Table of volume per atom and density for crystals of space group Pm

Using Quantum ESPRESSO 7.5 with PBE, I obtained volume per atom and density for 12 crystals of space group Pm. These are listed in the table. I derived the mean atomic mass from each formula. It is not a calculated result.

<table>
<tr><th>crystal</th><th>volume per atom (Å³)</th><th>mean atomic mass (u)</th><th>density (g/cm³)</th></tr>
<tr><td>AlCuAg4</td><td>16.4</td><td>87</td><td>8.788</td></tr>
<tr><td>Mg3Hg5O8</td><td>15.7</td><td>75</td><td>7.935</td></tr>
<tr><td>CdHg5Te6</td><td>36.9</td><td>157</td><td>7.046</td></tr>
<tr><td>Hf4Ti2C3N3</td><td>11.5</td><td>74</td><td>10.695</td></tr>
<tr><td>Ni2PdPtSi4</td><td>13.8</td><td>66</td><td>7.995</td></tr>
<tr><td>TaNbW2</td><td>17.0</td><td>160</td><td>15.686</td></tr>
<tr><td>Cd2Hg6Te6SeS</td><td>34.7</td><td>144</td><td>6.899</td></tr>
<tr><td>Ti4Ni4PtSi2Ge</td><td>13.9</td><td>63</td><td>7.475</td></tr>
<tr><td>CdSn2Pb3S6</td><td>25.6</td><td>97</td><td>6.299</td></tr>
<tr><td>GaInN2</td><td>13.8</td><td>53</td><td>6.395</td></tr>
<tr><td>Hf2Ni2Si3Ge</td><td>15.5</td><td>79</td><td>8.473</td></tr>
<tr><td>AlGaIn2O6</td><td>11.6</td><td>42</td><td>6.058</td></tr>
</table>

I find the largest volume per atom for CdHg5Te6 (36.9 Å³) and the smallest for Hf4Ti2C3N3 (11.5 Å³). Crystals with a higher mean atomic mass mostly have a larger volume per atom as well.

Hf4Ti2C3N3 and GaInN2 are an exception. Hf4Ti2C3N3 has the higher mean atomic mass (74 u against 53 u). Yet its volume per atom is smaller, at 11.5 Å³ against 13.8 Å³. I obtain almost equal mean atomic masses for CdHg5Te6 and TaNbW2, 157 u and 160 u, yet a volume per atom of 36.9 Å³ for CdHg5Te6 and 17.0 Å³ for TaNbW2.